**Crystals that contain silicon: effective electron masses**

Calculations with optB88-vdW in CP2K give the effective electron masses for the 9 crystals that contain silicon in the table below. The crystal structures used here had been relaxed beforehand with PBEsol. We include the mean atomic mass for reference. It comes from the chemical formula, not from the calculations.

| crystal | structure | mean atomic mass (u) | electron mass (mₑ) |
|---|---|---|---|
| HfSiC2 | P3m1 | 57.65 | 0.81 |
| HfSiC2 | P6_3mc | 57.65 | 0.32 |
| MgAg2SiS4 | Aem2 | 49.55 | 0.22 |
| Si3GeSnC3 | C2 | 38.95 | 0.25 |
| CrSi2 | P6_422 | 36.06 | 0.86 |
| HfSi4C5 | P3m1 | 35.09 | 0.65 |
| Mg4SiGe2SnN8 | P1 | 31.33 | 0.27 |
| Si4SnC5 | Cm | 29.11 | 0.29 |
| Si4GeC5 | P3m1 | 24.50 | 0.34 |

Of all the crystals in the table, CrSi2 has the largest effective electron mass, 0.86 mₑ, and MgAg2SiS4 the smallest, 0.22 mₑ. We find no clear connection between the effective electron mass and the mean atomic mass of these crystals. The mean effective electron mass is 0.27 mₑ for the 3 crystals that contain tin and 0.53 mₑ for all the others.

Whether all of these crystals can be made is not something these calculations reveal. Some exist only on paper.